Density of states near the Fermi level and formation energy of selected crystals that contain selenium

The table lists the density of states near the Fermi level and formation energy of 11 crystals that contain selenium, calculated with PBE+D3(BJ) in GPAW 26.7.0. The mean atomic mass is fixed by the formula and is not an output of the calculations.

\begin{tabular}{lrrr}
\hline
crystal & DOS within 0.2 eV of the Fermi level (states/eV per atom) & mean atomic mass (u) & formation energy (eV/atom) \\
\hline
NbTeSe (P-3m1) & 0.99 & 99.8 & -0.636 \\
ReWTe3Se (P3m1) & 0.55 & 138.6 & -0.036 \\
TaPtSe4 (C2/m) & 0.55 & 115.3 & -0.447 \\
TaMoSe2S2 (Cm) & 0.50 & 83.2 & -0.924 \\
Ge2TeSeS2 (P3m1) & 0.41 & 69.3 & -0.187 \\
VMo2Se2S4 (Cm) & 0.40 & 58.8 & -0.894 \\
ZrHfTaSe6 (P312) & 0.37 & 102.7 & -1.140 \\
GaAuTeSe (P-6m2) & 0.37 & 118.3 & -0.045 \\
TiSnTeSe3 (P3m1) & 0.19 & 88.5 & -0.626 \\
TaBiSe4 (P2/m) & 0.18 & 117.6 & -0.500 \\
GaAuSeS (Pmm2) & 0.15 & 94.4 & -0.092 \\
\hline
\end{tabular}

Of all the entries, NbTeSe has the highest density of states near the Fermi level, at 0.99 states/eV per atom. The lowest is that of GaAuSeS, at 0.15 states/eV per atom. No clear link between the density of states near the Fermi level and the mean atomic mass can be seen here.